# Density and volume per atom for a set of crystals of three elements

For 9 crystals of three elements, the density and volume per atom were calculated with PBE using VASP 6.6.1. The values are given below. The column with the mean atomic mass is derived from the formula, not from the calculated results.

| crystal | structure | density (g/cm³) | mean atomic mass (u) | volume per atom (Å³) |
|---|---|---|---|---|
| In5PtCl | P4/mmm | 7.154 | 114.95 | 26.7 |
| BeCd3Te4 | I4/mmm | 3.825 | 107.08 | 46.5 |
| Nb2PdSe4 | Pmma | 7.085 | 86.87 | 20.4 |
| KMgPd3 | P4mm | 5.814 | 76.53 | 21.9 |
| GaIn3P4 | P4/mmm | 5.486 | 67.26 | 20.4 |
| Zr3AlN3 | Cm | 6.229 | 48.95 | 13.1 |
| Ga3InN4 | P-4m2 | 6.188 | 47.50 | 12.7 |
| Al3Si2F | P4/mmm | 2.105 | 26.02 | 20.5 |
| Mg3BeS | P-6m2 | 1.941 | 22.80 | 19.5 |

The smallest volume per atom is obtained for Ga3InN4 (12.7 Å³) and the largest volume per atom for BeCd3Te4 (46.5 Å³). Mean atomic mass and volume per atom follow each other loosely: the crystals with a higher mean atomic mass are mostly those with a larger volume per atom. An exception is found for Zr3AlN3 and Al3Si2F: Zr3AlN3 has the higher mean atomic mass of the two (48.95 u against 26.02 u), yet its volume per atom is smaller (13.1 Å³ against 20.5 Å³).